Calculated values of c-axis thermal expansion coefficient at 300 K and c-axis lattice thermal conductivity at 300 K are given below for 12 crystals of three elements. All were obtained with PET-OMAD-S in UPET 0.3.1.

```
crystal          c-axis thermal expansion coefficient at 300 K (×10⁻⁶/K)  c-axis lattice thermal conductivity at 300 K (W/(m K))
CaZn2P2 (P-3m1)                                                       11                                                    4.49
SrZn2P2 (P-3m1)                                                        2                                                    6.19
LiCoO2 (R-3m)                                                         19                                                    7.58
KLiTe (P4/nmm)                                                        61                                                    1.14
LiBeP (P4/nmm)                                                        26                                                    5.71
RbScS2 (R-3m)                                                         21                                                    3.28
MgZn2Te3 (P3m1)                                                        1                                                    9.56
GaAlP2 (R3m)                                                           6                                                   38.80
BaTiO3 (R3m)                                                           5                                                    6.49
Cs2PtC2 (P-3m1)                                                       −8                                                   11.01
ScGaN2 (R-3m)                                                          7                                                    9.77
K2PdC2 (P-3m1)                                                        −9                                                   13.01
```

The c-axis thermal expansion coefficient at 300 K is largest for KLiTe, with 61 ×10⁻⁶/K, and smallest for K2PdC2, with -9 ×10⁻⁶/K. A larger c-axis thermal expansion coefficient at 300 K mostly goes with a lower c-axis lattice thermal conductivity at 300 K. One departure from this is found for GaAlP2 compared with MgZn2Te3. The c-axis thermal expansion coefficient at 300 K is larger for GaAlP2 (6 ×10⁻⁶/K against 1 ×10⁻⁶/K), but the c-axis lattice thermal conductivity at 300 K is higher (38.80 W/(m K) against 9.56 W/(m K)).